For 9 crystals of space group P4/nmm, the minimum optical phonon frequency, elastic constant C11, elastic constant C12 and volume per atom were calculated with PET-MAD-S 1.6, using UPET, and are given below.

\begin{tabular}{lrrrr}
\hline
crystal & min. optical phonon at Γ (cm⁻¹) & C11 (GPa) & C12 (GPa) & volume per atom (Å³) \\
\hline
TiWN & 77.0 & 378.70 & 238.8 & 11.959 \\
WSiGe & 117.2 & 346.46 & 114.2 & 14.206 \\
YInN2 & 95.9 & 287.26 & 56.0 & 13.694 \\
PdMoGe & 79.5 & 210.99 & 187.7 & 15.665 \\
TaPdGe & 87.8 & 167.33 & 155.7 & 16.700 \\
LiZrPb2 & 36.7 & 117.94 & 62.7 & 22.654 \\
CsLaMoO5 & 40.7 & 103.65 & 31.5 & 18.948 \\
BaCuTe2 & 32.3 & 52.84 & 43.6 & 30.806 \\
NaSiSn & 79.4 & 38.85 & 43.6 & 26.100 \\
\hline
\end{tabular}

Of the crystals in the table, TiWN had the highest elastic constant C11, at 378.70 GPa, and NaSiSn the lowest, at 38.85 GPa. In most cases, a higher elastic constant C11 went with a smaller volume per atom. The tendency did not hold for WSiGe and YInN2. WSiGe had an elastic constant C11 of 346.46 GPa and a volume per atom of 14.206 Å³, while YInN2 had 287.26 GPa and 13.694 Å³, so the higher elastic constant C11 came with the larger volume per atom.